## Computed surface energy and mean nearest-neighbour distance for a set of films with (10-10) faces

The following table reports calculated surface energy and mean nearest-neighbour distance for 9 films with (10-10) faces, obtained with SevenNet-l3i5 in SevenNet 0.13.0.

| crystal | crystal structure | film | surface energy (J/m²) | mean nearest-neighbour distance (Å) |
|---|---|---|---|---|
| HfTaC2(10-10) | R-3m | 3.7 Å | 2.59 | 2.159 |
| GaN(10-10) | wurtzite | 11.0 Å | 1.53 | 1.914 |
| ScAl2InO6(10-10) | P-3m1 | 11.2 Å | 1.00 | 1.913 |
| ZnAu(10-10) | NiAs type | 10.5 Å | 0.50 | 2.658 |
| Mg5Ge(10-10) | R32 | 9.4 Å | 0.42 | 2.849 |
| Sr(10-10) | hcp | 3.6 Å | 0.18 | 4.257 |
| Rb2SnF6(10-10) | P-3m1 | 10.7 Å | 0.18 | 2.208 |
| HgTe(10-10) | P3_121 | 6.8 Å | 0.14 | 2.733 |
| KAgBr2(10-10) | P-3m1 | 7.3 Å | 0.08 | 2.966 |

In general, the mean nearest-neighbour distance decreases as the surface energy increases, so that a higher surface energy mostly goes with a smaller mean nearest-neighbour distance. Comparing HfTaC2(10-10) and ScAl2InO6(10-10) shows a deviation from this behaviour, since HfTaC2(10-10) combines a higher surface energy (2.59 J/m² against 1.00 J/m²) with a mean nearest-neighbour distance that is larger (2.159 Å against 1.913 Å). The largest mean nearest-neighbour distance in the table belongs to Sr(10-10) (4.257 Å) and the smallest mean nearest-neighbour distance to ScAl2InO6(10-10) (1.913 Å).